This file covers 7 crystals of space group P1 that contain nitrogen. Their band gap, lattice parameter b and volume per atom are results of calculations with GFN1-xTB in tblite, not measured values. Unlike the other columns, the mean atomic mass is obtained from the formula alone.

```
crystal        band gap (eV)  b (Å)  volume per atom (Å³)  mean atomic mass (u)
Si4GeSnN8              2.367  5.864                  11.1                  29.7
HfSi4GeN8              2.279  5.928                  11.3                  34.0
B4AsPN2                0.000  5.142                  10.2                  22.1
ZrSi4GeN8              2.033  5.895                  11.2                  27.7
Si9Ge3N16              3.970  8.092                  11.8                  24.8
HfSi4PbN8              1.636  6.033                  12.1                  43.6
AlGaB10As2N10          0.629  6.676                  12.4                  20.6
```

Within the table, the lattice parameter b is largest for Si9Ge3N16, at 8.092 Å, and smallest for B4AsPN2, at 5.142 Å. A larger volume per atom goes, for most of the crystals, with a larger lattice parameter b. One case that departs from this is HfSi4PbN8, whose volume per atom of 12.1 Å³ exceeds the 11.8 Å³ of Si9Ge3N16, while its lattice parameter b of 6.033 Å is smaller than the 8.092 Å of Si9Ge3N16.